## Tabulated c-axis product of resistivity and mean free path, formation energy and basal-plane phonon-limited resistivity at 300 K of crystals of two elements

For 6 crystals of two elements, the c-axis product of resistivity and mean free path, formation energy and basal-plane phonon-limited resistivity at 300 K were calculated with r2SCAN in the unnamed code. The results are given in the following table.

```json
[
  {"crystal": "Ag2F", "structure": "CdI2 type", "c-axis product of resistivity and mean free path (×10⁻¹⁶ Ω m²)": 100.7, "formation energy (eV/atom)": -0.85, "basal-plane phonon-limited resistivity at 300 K (μΩ cm)": 11},
  {"crystal": "PdSn", "structure": "NiAs type", "c-axis product of resistivity and mean free path (×10⁻¹⁶ Ω m²)": 13.5, "formation energy (eV/atom)": -0.49, "basal-plane phonon-limited resistivity at 300 K (μΩ cm)": 10},
  {"crystal": "CuRu5", "structure": "P-6m2", "c-axis product of resistivity and mean free path (×10⁻¹⁶ Ω m²)": 10.9, "formation energy (eV/atom)": 0.09, "basal-plane phonon-limited resistivity at 300 K (μΩ cm)": 10},
  {"crystal": "NbB2", "structure": "I4_1/amd", "c-axis product of resistivity and mean free path (×10⁻¹⁶ Ω m²)": 6.7, "formation energy (eV/atom)": -0.74, "basal-plane phonon-limited resistivity at 300 K (μΩ cm)": 9},
  {"crystal": "TiCu", "structure": "P4/nmm", "c-axis product of resistivity and mean free path (×10⁻¹⁶ Ω m²)": 16.0, "formation energy (eV/atom)": -0.15, "basal-plane phonon-limited resistivity at 300 K (μΩ cm)": 17},
  {"crystal": "ZrAg", "structure": "P4/nmm", "c-axis product of resistivity and mean free path (×10⁻¹⁶ Ω m²)": 16.6, "formation energy (eV/atom)": -0.13, "basal-plane phonon-limited resistivity at 300 K (μΩ cm)": 15}
]
```

Comparing formation energy with basal-plane phonon-limited resistivity at 300 K across the table does not reveal a consistent trend. At 0.09 eV/atom, the formation energy of CuRu5 is the highest in this set. That of Ag2F, at -0.85 eV/atom, is the lowest.